### Computed band gap and effective electron mass for crystals of space group P4/mmm

We consider 11 crystals of space group P4/mmm. Their band gap and effective electron mass were calculated at the PBEsol level with FLEUR and are listed in the table. The mean atomic mass is given for reference and follows from the formula, not from the calculations. Calculations with PBEsol usually underestimate band gaps relative to measurement.

| crystal | band gap (eV) | electron mass (mₑ) | mean atomic mass (u) |
|---|---|---|---|
| NaHf2BiO6 | 2.0 | 0.41 | 68.5 |
| BaLi4Se2I2 | 1.4 | 0.56 | 64.1 |
| SrLi4Se2I2 | 2.0 | 0.55 | 58.6 |
| Ba2ZrPbO6 | 0.6 | 0.21 | 66.9 |
| Cs2YAgCl6 | 0.4 | 0.69 | 67.5 |
| CaLi4Se2I2 | 2.3 | 0.61 | 53.3 |
| MgCdF4 | 3.8 | 0.44 | 35.5 |
| Ca2ZrHfO6 | 3.4 | 0.50 | 44.6 |
| YAlN2 | 0.5 | 0.10 | 36.0 |
| NaCuO | 0.4 | 0.54 | 34.2 |
| Mg2ZrHfO6 | 0.8 | 0.24 | 41.4 |

No systematic connection between the mean atomic mass and the effective electron mass is apparent in these results. The largest effective electron mass in the table belongs to Cs2YAgCl6 (0.69 mₑ), and the smallest to YAlN2 (0.10 mₑ).